Films that contain bismuth: electron affinity and ionisation energy from calculation

Using the unnamed code at the r2SCAN level, the electron affinity and ionisation energy were worked out for 11 films that contain bismuth, as the table shows.

| crystal | crystal structure | film | electron affinity (eV) | ionisation energy (eV) |
|---|---|---|---|---|
| Sr2ZnBiP(010) | P2_1/m | 4.5 Å | 2.67 | 4.07 |
| YSc3In3Bi2N9(010) | – | 7 Å, Bi at the surface | 2.90 | 3.80 |
| Li9Bi2Sb(001) | Immm | 21.0 Å | 3.06 | 4.05 |
| InBiO3(11-20) | R3c | 11.7 Å | 3.44 | 6.20 |
| Cd2Ge2BiAs3(110) | – | 8 Å, Bi at the surface | 4.05 | 4.59 |
| GaBi(110) | zinc blende | 11.2 Å | 4.05 | 4.16 |
| NbBiO4(110) | Cmc2_1 | 7.6 Å | 4.12 | 7.01 |
| Sc2BiP(11-20) | P6_3/mmc | 5.7 Å | 4.21 | 4.29 |
| Cd2Ag3BiO6(010) | C2/m | 5.1 Å | 4.72 | 5.15 |
| LaBiO4(001) | – | 10 Å, O at the surface | 4.83 | 5.96 |
| NaBiO3(11-20) | R-3 | 5.6 Å | 5.46 | 6.90 |

At one end of the range was NaBiO3(11-20), with an electron affinity of 5.46 eV. At the other was Sr2ZnBiP(010), with 2.67 eV. Crystals with a higher ionisation energy mostly had a larger electron affinity as well. One exception was InBiO3(11-20) compared with Sc2BiP(11-20). Its ionisation energy was higher, at 6.20 eV versus 4.29 eV, but its electron affinity, at 3.44 eV, was smaller than the 4.21 eV of Sc2BiP(11-20).